All volume per atom and net spin moment per atom values in the following table come from PBE+U calculations in VASP 6.6.1. The table covers 15 crystals of space group P6_3/mmc.

| crystal | volume per atom (Å³) | net moment per atom (μB) |
|---|---|---|
| Gd10Cd3Rh | 29.47 | 5.37 |
| Gd6Hf3FeW4 | 22.67 | 3.13 |
| Cs3Mn2F9 | 19.85 | 0.57 |
| Gd2RhSi3 | 19.64 | 0.00 |
| EuVGe3 | 19.55 | 1.37 |
| Cs2RbV2F9 | 19.27 | 0.29 |
| Rb3V2F9 | 17.78 | 0.29 |
| Cs3Mn2ZnF9 | 17.27 | 0.00 |
| GdCu8Au2Ru | 14.74 | 0.59 |
| Ba3LuV2O9 | 14.12 | 0.07 |
| Ba3CrRu2O9 | 13.51 | 0.00 |
| Sr3Cr2MoO9 | 12.73 | 0.00 |
| Sr3Ni2MoO9 | 12.43 | 0.13 |
| GaInCo4O7 | 12.22 | 0.00 |
| GaInNi2O5 | 11.92 | 0.00 |

- I see a tendency for net spin moment per atom and volume per atom to go up together, with some exceptions.
- There are exceptions, such as GdCu8Au2Ru and Gd2RhSi3: GdCu8Au2Ru has the larger net spin moment per atom (0.59 μB against 0.00 μB), yet its volume per atom is smaller (14.74 Å³ against 19.64 Å³).
- I split the table into the 4 crystals that contain gadolinium and the remaining ones. Their mean net spin moments per atom are 2.27 μB and 0.25 μB.